The table contains 10 crystals that contain molybdenum together with their band gaps, which were calculated with revTPSS in VASP 6.6.1. All crystals had first been relaxed with rev-vdW-DF2, and these structures were then used for the calculations. The mean atomic mass in the table was not a result of the calculations but followed directly from the formula of each crystal.

```
crystal    structure  mean atomic mass (u)  band gap (eV)
CrMoO6          Amm2                 30.49            0.0
CrMoO6        P2_1/m                 30.49            1.4
WMoS4          P-6m2                 68.01            0.9
MoSnSe4         P2/m                 88.42            0.0
MoTeSe         P-6m2                100.84            0.5
WMoTeSe3        P3m1                107.38            0.3
Mo2Te3Se        P3m1                108.95            0.6
TiMoSnTe6         Cm                114.24            0.0
WMoTe3S         P3m1                115.77            0.4
WMoTe4          Pmma                131.70            0.8
```

No clear relation between band gap and mean atomic mass could be seen in this table.